### Results for point defects in crystals that contain silicon: maximum gap near the Fermi level and defect formation energy

For each of 17 point defects in crystals that contain silicon, the table lists the maximum gap near the Fermi level and defect formation energy. These are computed values, obtained with PBE as implemented in GPAW 26.7.0.

| crystal | crystal structure | defect | max. gap near the Fermi level (eV) | defect formation energy (eV) |
|---|---|---|---|---|
| SiGeN2O | Cm | Si vacancy, cell of 29 atoms | 2.16 | 12.2 |
| Si2GeN4 | P2_1/m | Si vacancy (site 1 of 2), cell of 27 atoms | 2.70 | 11.2 |
| TiSiC2 | P3m1 | Si vacancy, cell of 35 atoms | 0.76 | 7.0 |
| Si2SnC3 | P3m1 | C-on-Si antisite (site 2 of 2), cell of 24 atoms | 0.63 | 4.7 |
| SiC | wurtzite | Si-on-C antisite, +1.5% biaxial strain in the (0001) plane, cell of 36 atoms | 1.82 | 4.2 |
| Si5PbC6 | P3m1 | Pb-on-Si antisite (site 5 of 5), cell of 36 atoms | 0.34 | 3.9 |
| Si3GeSn4O16 | Imm2 | O vacancy (site 5 of 8), cell of 23 atoms | 2.36 | 3.7 |
| PtSiS | P2_13 | Si vacancy, cell of 23 atoms | 0.61 | 3.7 |
| Si5Ge | P3m1 | Si vacancy (site 3 of 10), cell of 47 atoms | 0.25 | 2.8 |
| SiO2 | P4_2/mnm | O vacancy, −3.6% biaxial strain in the (001) plane, cell of 23 atoms | 3.57 | 2.2 |
| Si | diamond | H interstitial, cell of 33 atoms | 0.36 | 1.5 |
| Si3GeSn2N8 | Pm | N vacancy (site 7 of 8), cell of 27 atoms | 1.28 | 1.1 |
| Si4Ge3 | Cm | Si-on-Ge antisite (site 1 of 6), cell of 28 atoms | 0.57 | 0.0 |
| Si7Ge3 | Cm | Ge-on-Si antisite (site 7 of 7), cell of 30 atoms | 0.64 | 0.0 |
| SiGeSnN4 | P2_1/m | Ge-on-Sn antisite, cell of 28 atoms | 1.54 | -0.8 |
| SiSnC2 | P6_3mc | Si-on-Sn antisite, cell of 32 atoms | 1.13 | -2.1 |
| Ge2SiN4 | Cc | Si-on-Ge antisite (site 2 of 2), cell of 28 atoms | 2.41 | -2.3 |

The defect formation energy does not follow the maximum gap near the Fermi level in any clear way here. The defect formation energy ranges from -2.3 eV for the Si-on-Ge antisite in Ge2SiN4 to 12.2 eV for the Si vacancy in SiGeN2O.

We treat the defects as neutral, and the energies given are for exchange of atoms with the pure elements.